Computed density of states near the Fermi level and work function for films with (001) faces

The table below lists the calculated density of states near the Fermi level and work function of 7 films with (001) faces. All values were obtained with PBEsol+SOC in GPAW 26.7.0. The calculations start from structures that had already been relaxed with PBE.

| crystal | film | DOS within 0.2 eV of the Fermi level (states/eV per atom) | work function (eV) |
|---|---|---|---|
| InNi3CuSn(001) | 13 Å, In at the surface | 0.7 | 4.3 |
| Mo3Si2Ge4(001) | 12 Å, Si at the surface | 0.5 | 4.5 |
| ScAu2(001) | 13 Å, Au at the surface | 0.6 | 4.9 |
| Rh3Ge2Sb(001) | 10 Å, Sb at the surface | 0.5 | 4.7 |
| Rh3SiGe2(001) | 10 Å, Si at the surface | 0.5 | 4.7 |
| Al2Mo3Ge4(001) | 12 Å, Al at the surface | 0.8 | 3.5 |
| Mo3Ge4As2(001) | 12 Å, As at the surface | 0.8 | 4.8 |

The data give no clear sign that the work function depends on the density of states near the Fermi level in this set. The values of the work function span from 3.5 eV, found for Al2Mo3Ge4(001), to 4.9 eV, found for ScAu2(001).